Films that contain carbon: calculated mean nearest-neighbour distance, minimum direct gap and electron affinity

Calculations with PBEsol in the unnamed code provided the mean nearest-neighbour distance, minimum direct gap and electron affinity of the 9 films that contain carbon listed here.

```
crystal          crystal structure    film  mean nearest-neighbour distance (Å)  minimum direct gap (eV)  electron affinity (eV)
CsCN(010)                     Amm2  14.4 Å                                 1.85                    4.600                   1.532
RbSrCO3F(11-20)              P-6m2   7.9 Å                                 1.84                    3.619                   1.690
MgCN2(11-20)              P6_3/mmc   8.1 Å                                 1.45                    3.158                   2.052
Si2CN4(010)                 P2_1/m   5.5 Å                                 1.49                    2.398                   3.695
K4HfCS6(010)                  Imm2  11.3 Å                                 2.37                    1.793                   3.186
Hf2CN4(11-20)                P-3m1   3.5 Å                                 1.66                    1.593                   3.301
Si3GeC(010)                     Cm   3.5 Å                                 1.96                    1.336                   4.330
Si7C(010)                       Cm   3.6 Å                                 2.04                    0.824                   4.420
Mg2C(111)             antifluorite  15.7 Å                                 2.35                    0.815                   2.211
```

Crystals with a larger minimum direct gap mostly have a smaller electron affinity. Si2CN4(010) does not follow this tendency: its minimum direct gap is larger than that of Mg2C(111) (2.398 eV compared with 0.815 eV), yet its electron affinity is larger (3.695 eV compared with 2.211 eV).

For Si7C(010) and Mg2C(111), the minimum direct gap is 0.824 eV and 0.815 eV, nearly the same, whereas the electron affinity is 4.420 eV and 2.211 eV. Crystals that contain silicon, 3 in this table, reach a mean electron affinity of 4.148 eV. The remaining crystals have a mean of 2.329 eV. Of the crystals listed, Si7C(010) has the largest electron affinity (4.420 eV) and CsCN(010) the smallest (1.532 eV).